# Electron affinity, band gap and ionisation energy of films with (11-20) faces from calculation

We report the electron affinity, band gap and ionisation energy of 9 films with (11-20) faces. Each value was calculated with RPBE, as implemented in VASP. The geometries entering these calculations had been relaxed with PBE.

| crystal | crystal structure | film | electron affinity (eV) | band gap (eV) | ionisation energy (eV) |
|---|---|---|---|---|---|
| SrCaBr4(11-20) | R-3m | 10.4 Å | 2.02 | 3.9 | 5.90 |
| Pb2TeSe(11-20) | R-3m | 9.0 Å | 3.60 | 1.1 | 4.71 |
| GaInSbAs(11-20) | R3m | 4.4 Å | 3.62 | 1.3 | 4.96 |
| AlGa2N3(11-20) | P3m1 | 8.0 Å | 3.78 | 1.6 | 5.43 |
| GaAlSb2(11-20) | R3m | 8.8 Å | 3.86 | 0.8 | 4.63 |
| GeSn2C(11-20) | R3m | 4.0 Å | 3.88 | 0.5 | 4.41 |
| Ga2InAs2P(11-20) | P3m1 | 10.3 Å | 3.89 | 1.0 | 4.92 |
| GeTe(11-20) | R3m | 16.9 Å | 3.97 | 0.7 | 4.64 |
| InBP2(11-20) | R3m | 3.7 Å | 4.07 | 1.2 | 5.29 |

A larger band gap is, in most cases, accompanied by a higher ionisation energy. The trend does not hold for Pb2TeSe(11-20) and Ga2InAs2P(11-20). Although the band gap of Pb2TeSe(11-20) is larger (1.1 eV compared with 1.0 eV), its ionisation energy is lower, at 4.71 eV against 4.92 eV. The largest band gap in the set belongs to SrCaBr4(11-20), at 3.9 eV, while GeSn2C(11-20) has the smallest band gap, at 0.5 eV.